Notes on densities of states near the Fermi level in crystals of space group P4mm

Calculated densities of states near the Fermi level for 8 crystals of space group P4mm (LDA, GPAW 26.7.0). Before these runs the structures were relaxed with a different method, PBEsol. Unlike the other columns, the mean atomic mass follows from the formula alone.

\begin{tabular}{lrr}
\hline
crystal & DOS within 0.2 eV of the Fermi level (states/eV per atom) & mean atomic mass (u) \\
\hline
YTaCu2Si4 & 0.281 & 63.7 \\
YVCu2Si4 & 0.386 & 47.4 \\
Mn2Cu2AsP & 0.390 & 57.1 \\
TiTaCr2C2 & 0.423 & 59.5 \\
YHfCu2Si4 & 0.431 & 63.4 \\
AlCoCuW & 0.579 & 83.3 \\
MnCdFePb & 0.958 & 107.6 \\
ZnCo3Au3Pd & 1.091 & 117.4 \\
\hline
\end{tabular}

In crystals whose density of states near the Fermi level is higher, the mean atomic mass is mostly higher. Mn2Cu2AsP goes against this: its density of states near the Fermi level is higher than that of YTaCu2Si4 (0.390 states/eV per atom against 0.281 states/eV per atom), yet its mean atomic mass of 57.1 u is lower than the 63.7 u of YTaCu2Si4. Split by whether they contain copper: 5 crystals do, with a mean density of states near the Fermi level of 0.413 states/eV per atom, and the rest average 0.824 states/eV per atom.